# Minimum direct gaps for a set of crystals that contain boron

The following table contains calculated values of the minimum direct gaps for 9 crystals that contain boron. The calculations were carried out in GPAW with HSE06@PBE. Relaxation of the crystal structures had been carried out with PBEsol in advance. The mean atomic mass is determined by the formula alone and does not come from the calculations.

| crystal | structure | minimum direct gap (eV) | mean atomic mass (u) |
|---|---|---|---|
| NaBH4 | P4_2/nmc | 7.450 | 6.3 |
| AlBN2 | P-4m2 | 4.445 | 16.5 |
| B2PN | R3m | 2.303 | 16.7 |
| GaBN2 | R3m | 4.772 | 27.1 |
| InB2N3 | P3m1 | 1.641 | 29.7 |
| Y2AlBN4 | Pm | 1.656 | 34.0 |
| Ga2BP3 | I-4m2 | 1.408 | 40.5 |
| In2BN3 | P3m1 | 1.273 | 47.1 |
| In2BP3 | I-4m2 | 1.057 | 55.6 |

The smallest minimum direct gap is obtained for In2BP3, with 1.057 eV, and the largest for NaBH4, with 7.450 eV. As a rule, the crystals with the larger minimum direct gap are those with the lower mean atomic mass. GaBN2 and AlBN2 run against this tendency. Although GaBN2 has the larger minimum direct gap (4.772 eV, compared with 4.445 eV for AlBN2), its mean atomic mass of 27.1 u is higher than the 16.5 u of AlBN2. Taken together, the 3 crystals that contain indium give a mean minimum direct gap of 1.324 eV, the remaining ones a mean of 3.672 eV.